Results for crystals of space group P-6m2: mean nearest-neighbour distance, density and formation energy

For this part of the work we calculated the mean nearest-neighbour distance, density and formation energy of 8 crystals of space group P-6m2, using PBE as implemented in the unnamed plane-wave code, and the results are collected in the table below. We list the mean atomic mass only for reference, since it follows from the chemical formula and not from the calculations.

```
crystal	mean nearest-neighbour distance (Å)	mean atomic mass (u)	density (g/cm³)	formation energy (eV/atom)
Al4AsPO3	2.164	29.09	3.3	-1.03
Al4PS3N	2.336	27.68	2.7	-0.36
AuBiS2	2.430	117.52	6.8	-0.19
Al4SbPS3	2.457	39.65	3.1	-0.34
Ni7Sn4	2.520	80.52	9.0	-0.17
HfTiSbP	2.605	94.77	8.1	-0.95
Zn6GaSb	2.748	72.97	6.7	0.12
GaAg6Sb	2.948	104.84	9.3	0.02
```

Of all the entries, Zn6GaSb shows the highest formation energy, namely 0.12 eV/atom, and Al4AsPO3 the lowest, namely -1.03 eV/atom. The table suggests that a larger mean nearest-neighbour distance goes, more often than not, with a higher formation energy.

This tendency does not hold everywhere. HfTiSbP has a larger mean nearest-neighbour distance than AuBiS2 (2.605 Å against 2.430 Å), yet its formation energy of -0.95 eV/atom is lower than the -0.19 eV/atom of AuBiS2. The 4 crystals that contain phosphorus have a mean formation energy of -0.67 eV/atom, against -0.06 eV/atom for the remaining ones.